# Crystals that contain phosphorus, calculated band gap and effective hole mass

Calculated values (LAK, VASP) of the band gap and effective hole mass are tabulated for 13 crystals that contain phosphorus. Prior to these calculations, all structures had been relaxed with PBE.

| crystal | structure | band gap (eV) | hole mass (mₑ) |
|---|---|---|---|
| Al3In3SbAs2P3 | P31m | 1.05 | 0.243 |
| InAgPCl | P3m1 | 1.52 | 0.297 |
| Al4SbAs2P | Cm | 1.51 | 0.278 |
| Al3In3Sb2AsP3 | P31m | 0.52 | 0.219 |
| MgGeAsP | I2_12_12_1 | 1.88 | 0.276 |
| Al3As2P | Imm2 | 2.19 | 0.319 |
| Mg2Ge2As3P | C2 | 1.58 | 0.246 |
| Al2In2Sb2AsP | Pmm2 | 0.73 | 0.163 |
| Al2Ga3P5 | I-4m2 | 2.27 | 0.309 |
| Al5SbAs3P | R3m | 1.07 | 0.297 |
| AlIn5P6 | P-4m2 | 1.73 | 0.252 |
| Mg2Ge2AsP3 | C2 | 2.02 | 0.307 |
| In3AsP2 | I-4m2 | 1.04 | 0.168 |

As a rule, the effective hole mass rises with the band gap in this table. AlIn5P6 and Al5SbAs3P run against this. AlIn5P6 has the larger band gap (1.73 eV against 1.07 eV), but its effective hole mass, 0.252 mₑ, is smaller than the 0.297 mₑ of Al5SbAs3P. Split by whether they contain indium, the crystals give mean effective hole masses of 0.224 mₑ (6 crystals) and 0.290 mₑ (the rest).